### Crystals that contain barium: calculated net spin moments per atom

The table below lists the net spin moments per atom of 9 crystals that contain barium, as calculated with WC in SIESTA. The calculations were performed on structures that had been relaxed beforehand with PBE. The values of mean atomic mass were taken from the formulas and are not outputs of the calculations.

| crystal | net moment per atom (μB) | mean atomic mass (u) |
|---|---|---|
| BaCoSO (Cmcm) | 0.748 | 61.08 |
| BaCaMn2O6 (P4/mmm) | 0.600 | 38.33 |
| BaSrCrBiSe6 (F-43m) | 0.256 | 95.98 |
| Ba2CrSi2O8 (P4bm) | 0.154 | 39.29 |
| BaHfFe2O6 (R32) | 0.771 | 52.35 |
| Ba3NaRu2O9 (P6_3/mmc) | 0.000 | 52.07 |
| Ba2ZrRuO6 (Fm-3m) | 0.200 | 56.29 |
| BaSrRu2O6 (P4/mmm) | 0.369 | 52.31 |
| KBa3Ru2O9 (P6_3/mmc) | 0.333 | 53.15 |

Of the crystals in the table, BaHfFe2O6 has the largest net spin moment per atom, at 0.771 μB, and Ba3NaRu2O9 has the smallest, at 0.000 μB. Comparing net spin moment per atom with mean atomic mass across the table does not reveal a consistent trend. Averaged over the 4 crystals that contain ruthenium, the net spin moment per atom is 0.226 μB. For the others, the average is 0.506 μB.